# Overview of the calculated maximum atomic spin moment and gap between filled and empty levels of point defects in crystals that contain oxygen

The table collects the calculated maximum atomic spin moment and gap between filled and empty levels of 6 point defects in crystals that contain oxygen, obtained with r2SCAN as implemented in VASP.

```json
[
  {"crystal": "Mg4NiO5", "crystal structure": "C2/m", "defect": "Fe-doped, cell of 50 atoms", "max. spin moment of an atom (μB)": 3.60, "gap between filled and empty levels (eV)": 0.62},
  {"crystal": "KZn2BBr2O3", "crystal structure": "R32", "defect": "B vacancy, cell of 35 atoms", "max. spin moment of an atom (μB)": 0.72, "gap between filled and empty levels (eV)": 0.27},
  {"crystal": "GeSnO4", "crystal structure": "Cmmm", "defect": "25% Ta", "max. spin moment of an atom (μB)": 0.58, "gap between filled and empty levels (eV)": 0.00},
  {"crystal": "HfO2", "crystal structure": "P2_1/c", "defect": "Cd-doped, cell of 24 atoms", "max. spin moment of an atom (μB)": 0.42, "gap between filled and empty levels (eV)": 0.02},
  {"crystal": "CdO", "crystal structure": "zinc blende", "defect": "Cd vacancy, cell of 31 atoms", "max. spin moment of an atom (μB)": 0.29, "gap between filled and empty levels (eV)": 0.00},
  {"crystal": "CsClO3", "crystal structure": "R3m", "defect": "Te-doped, cell of 35 atoms", "max. spin moment of an atom (μB)": 0.20, "gap between filled and empty levels (eV)": 0.90}
]
```

For the crystals considered here, maximum atomic spin moment and gap between filled and empty levels vary largely independently of each other.